Calculations with r2SCAN in the unnamed plane-wave code give the formation energy and electron–phonon coupling constant of the 6 crystals that contain hafnium collected in the table.

```
crystal      structure  formation energy (eV/atom)  electron–phonon coupling λ
Hf2Al3Pd          R-3m                      -0.682                        0.33
HfCo2Si2        I4/mmm                      -0.702                        0.22
ZrHfTa2Si2        Fmm2                      -0.703                        0.36
HfRh3       Cu3Au type                      -0.782                        0.37
Hf2AlN        P6_3/mmc                      -1.171                        0.33
HfTi2CN2          P3m1                      -1.640                        0.73
```

Crystals with a larger electron–phonon coupling constant mostly have a lower formation energy. Compare ZrHfTa2Si2 with Hf2AlN. The electron–phonon coupling constant of ZrHfTa2Si2 is 0.36, that of Hf2AlN 0.33, and yet the formation energy of ZrHfTa2Si2 (-0.703 eV/atom) is higher than that of Hf2AlN (-1.171 eV/atom). No crystal in the table exceeds HfTi2CN2 in electron–phonon coupling constant, which reaches 0.73 there, and none falls below HfCo2Si2, at 0.22.